## Calculated values of distance to the site's neighbours and change in volume per atom for point defects in crystals that contain silicon

Using SevenNet-0 in SevenNet, we calculate the distance to the site's neighbours and change in volume per atom for each of 7 point defects in crystals that contain silicon. The table shows the values.

| crystal | crystal structure | defect | mean distance to neighbours (Å) | change in volume (%) |
|---|---|---|---|---|
| TiNbSi2 | Immm | 25% As, +0.5% biaxial strain in the (001) plane | 2.8112 | -0.26 |
| Pt2Si | P-62m | 16.7% Ni | 2.7750 | -1.17 |
| TiTa3Si8 | C222 | 6.25% As | 2.7479 | 0.64 |
| SiGe3 | P3m1 | 12.5% P | 2.4401 | -0.04 |
| Si7C | Amm2 | Al-doped, cell of 32 atoms | 2.3468 | 0.67 |
| Si2GeC | Pmn2_1 | 25% In | 2.2368 | 11.51 |
| Si3N4 | I-43d | Ga-doped, cell of 28 atoms | 1.9208 | 2.18 |

The distance to the site's neighbours tends to fall as the change in volume per atom rises: where the change in volume per atom is larger, the distance to the site's neighbours is mostly smaller. TiNbSi2 with 25% As and Pt2Si with 16.7% Ni go against this tendency: TiNbSi2 with 25% As has the larger change in volume per atom (-0.26 % against -1.17 %), yet its distance to the site's neighbours is larger, 2.8112 Å against 2.7750 Å. Pt2Si with 16.7% Ni gives the smallest change in volume per atom we find in this table, -1.17 %, while Si2GeC with 25% In gives the largest change in volume per atom, 11.51 %.